Calculated values of effective hole mass, formation energy and effective electron mass are given below for 9 crystals of space group Fm-3m that contain chlorine. All were obtained with PBEsol in Quantum ESPRESSO 7.5.

| crystal | hole mass (mₑ) | formation energy (eV/atom) | electron mass (mₑ) |
|---|---|---|---|
| K2TlBiCl6 | 0.170 | -1.37 | 0.27 |
| Rb2TlBiCl6 | 0.174 | -1.42 | 0.27 |
| Cs2TlBiCl6 | 0.179 | -1.48 | 0.27 |
| Cs2AgSbCl6 | 0.368 | -1.36 | 0.35 |
| Cs2TeCl6 | 2.071 | -1.40 | 0.61 |
| Tl3BiCl6 | 0.154 | -0.92 | 0.66 |
| Rb2PtCl6 | 2.591 | -1.32 | 0.69 |
| Cs2PtCl6 | 3.283 | -1.36 | 0.82 |
| Li2TlBiCl6 | 0.161 | -1.01 | 1.07 |

The formation energy and the effective electron mass tend to rise together, with a higher formation energy usually accompanied by a larger effective electron mass. The tendency does not hold for Tl3BiCl6 compared with Cs2PtCl6. With formation energy values of -0.92 eV/atom and -1.36 eV/atom, their effective electron masses are 0.66 mₑ and 0.82 mₑ, so the effective electron mass of Tl3BiCl6 is smaller. Nearly equal values of the formation energy are found for Rb2TlBiCl6 and Cs2TeCl6 (-1.42 eV/atom, -1.40 eV/atom), but the effective electron mass is clearly different (0.27 mₑ against 0.61 mₑ). Each step down the group lowers the formation energy, as the series K2TlBiCl6 -1.37 eV/atom, Rb2TlBiCl6 -1.42 eV/atom, Cs2TlBiCl6 -1.48 eV/atom shows. Among the 4 crystals that contain caesium, the formation energy averages -1.40 eV/atom, against -1.21 eV/atom among the others. It should be kept in mind that some of these crystals are known only from calculations. Whether all of them can be made is not shown here.